### Outward shift of the neighbours, defect formation energy and maximum shift of a host atom of point defects in crystals that contain selenium

The table below lists the outward shift of the neighbours, defect formation energy and maximum shift of a host atom of 9 point defects in crystals that contain selenium, calculated with PET-OMat-S in UPET.

| crystal | crystal structure | defect | mean outward shift of neighbours (Å) | defect formation energy (eV) | max. shift of a host atom (Å) |
|---|---|---|---|---|---|
| Zn2SeS | R3m | Se vacancy, cell of 27 atoms | -0.28 | 3.131 | 0.595 |
| Mg2SnPbSe4 | Pmm2 | Pb-on-Sn antisite, cell of 32 atoms | 0.03 | -0.257 | 0.035 |
| SnPb6Se6S | R3m | Pb vacancy (site 3 of 6), cell of 41 atoms | 0.08 | 1.315 | 0.143 |
| Zn3Cd2Se2S3 | R3m | S-on-Cd antisite (next to 4 S), cell of 30 atoms | -0.03 | 3.239 | 0.194 |
| InAuSe2 | – | Au-on-Se antisite (4-fold site), sheet, cell of 36 atoms | 0.16 | 1.725 | 0.239 |
| LiIn2CuSe4 | I-4 | Se vacancy, cell of 31 atoms | 0.02 | 1.934 | 0.615 |
| Ge4Te3Se | Pm | Se-on-Te antisite (site 1 of 2), cell of 32 atoms | -0.06 | -0.207 | 0.142 |
| ZnCd5Se6 | R3 | Se vacancy (site 1 of 4), cell of 23 atoms | -0.25 | 2.672 | 0.727 |
| ZnCdSeS | Pmc2_1 | S-on-Se antisite, cell of 32 atoms | -0.09 | -0.140 | 0.104 |

As a rule, the maximum shift of a host atom tends to be larger where the defect formation energy is higher. Against the tendency, the maximum shift of a host atom of the S-on-Cd antisite in Zn3Cd2Se2S3 is smaller than that of the Se vacancy in LiIn2CuSe4 (0.194 Å against 0.615 Å), even though the S-on-Cd antisite in Zn3Cd2Se2S3 has the higher defect formation energy (3.239 eV against 1.934 eV). At the top of the range in defect formation energy sits the S-on-Cd antisite in Zn3Cd2Se2S3 with 3.239 eV, and at the bottom the Pb-on-Sn antisite in Mg2SnPbSe4 with -0.257 eV.